## Results for films with (11-20) faces that contain phosphorus: mean nearest-neighbour distance and surface energy

The table lists the mean nearest-neighbour distance and surface energy of 17 films with (11-20) faces that contain phosphorus, calculated with PET-MAD-S 1.6+D3(BJ) in UPET.

| crystal | crystal structure | film | mean nearest-neighbour distance (Å) | surface energy (J/m²) |
|---|---|---|---|---|
| GaInAsP(11-20) | P3m1 | 4.1 Å | 2.38 | 0.58 |
| AlGaIn2P4(11-20) | P3m1 | 6.1 Å | 2.40 | 0.89 |
| AlGa3As3P(11-20) | R3m | 9.9 Å | 2.39 | 0.91 |
| Al5SbAs3P(11-20) | R3m | 4.1 Å | 2.39 | 0.75 |
| Al4GaAsP4(11-20) | R3m | 7.8 Å | 2.34 | 1.08 |
| Ga2AsP(11-20) | P3m1 | 5.9 Å | 2.35 | 0.87 |
| GaAlP2(11-20) | P3m1 | 7.7 Å | 2.32 | 1.02 |
| In2AsP(11-20) | R3m | 6.3 Å | 2.55 | 0.82 |
| SrIn2P2(11-20) | P6_3/mmc | 8.3 Å | 2.61 | 0.93 |
| AlInP2(11-20) | R3m | 8.1 Å | 2.38 | 0.94 |
| Al2PN(11-20) | P3m1 | 5.2 Å | 1.95 | 0.97 |
| GaInP2(11-20) | P3m1 | 4.0 Å | 2.35 | 0.70 |
| AlIn4Sb2P3(11-20) | R3m | 6.4 Å | 2.53 | 0.75 |
| ZnAlPS(11-20) | R3m | 5.7 Å | 2.27 | 0.98 |
| InBSbP(11-20) | P3m1 | 5.9 Å | 2.14 | 0.79 |
| ScInPN(11-20) | R3m | 3.8 Å | 2.13 | 0.71 |
| AlGa4P5(11-20) | R3m | 3.8 Å | 2.29 | 0.88 |

In this set, the surface energy does not follow the mean nearest-neighbour distance in any clear way. Al4GaAsP4(11-20) and GaInP2(11-20) have nearly the same mean nearest-neighbour distance (2.34 Å and 2.35 Å) but clearly different surface energies (1.08 J/m² and 0.70 J/m²).